The values below are calculated with SevenNet-l3i5 in SevenNet 0.13.0 and cover the elastic constant C12 and minimum optical phonon frequency of 10 crystals of three elements.

| crystal | C12 (GPa) | min. optical phonon at Γ (cm⁻¹) |
|---|---|---|
| Co2MoSi (Heusler) | 287.22 | -109 |
| GeSnN2 (R-3m) | 155.82 | -108 |
| CuInS2 (P6_3/mmc) | 29.55 | 15 |
| KTlCl2 (P-3m1) | 10.87 | 26 |
| Ga4InAs5 (I-4m2) | 30.58 | 50 |
| Mg3Al2S6 (R3) | 25.10 | 79 |
| Ni2ReSi (Heusler) | 288.49 | 112 |
| Fe2NiSn (F-43m) | 143.58 | 116 |
| ZrVN2 (P-3m1) | 208.64 | 133 |
| NaLiSe (half-Heusler) | 14.78 | 181 |

Of all crystals listed, NaLiSe shows the highest minimum optical phonon frequency, at 181 cm⁻¹, while Co2MoSi shows the lowest, at -109 cm⁻¹. Knowing the minimum optical phonon frequency of a crystal here says little about its elastic constant C12. Close agreement in minimum optical phonon frequency, -109 cm⁻¹ for Co2MoSi and -108 cm⁻¹ for GeSnN2, comes with a clear difference in elastic constant C12, 287.22 GPa and 155.82 GPa.

Negative entries in the table denote imaginary phonon frequencies, which show that the structure is not stable in this form.